# Computed lattice parameter a and band gap for crystals of space group I-4m2 that contain arsenic

Values for lattice parameter a and band gap of 8 crystals of space group I-4m2 that contain arsenic come from WC calculations run in SIESTA.

| crystal | a (Å) | band gap (eV) |
|---|---|---|
| Ga5AsP4 | 3.9016 | 1.42 |
| Al5AsP4 | 3.9137 | 1.36 |
| Al2AgAsSe2 | 3.9948 | 0.89 |
| AlGa2As3 | 4.0332 | 0.83 |
| In5AsP4 | 4.2117 | 0.41 |
| In2AgAsSe2 | 4.2917 | 0.00 |
| Sc2AgAsSe2 | 4.3447 | 1.02 |
| In3SbAs2 | 4.4333 | 0.00 |

Where the band gap is larger, the lattice parameter a is mostly smaller. Compare Sc2AgAsSe2 and AlGa2As3: the band gap of Sc2AgAsSe2 is larger (1.02 eV against 0.83 eV), while its lattice parameter a is larger (4.3447 Å against 4.0332 Å).

Band gaps calculated with WC are usually smaller than measured ones.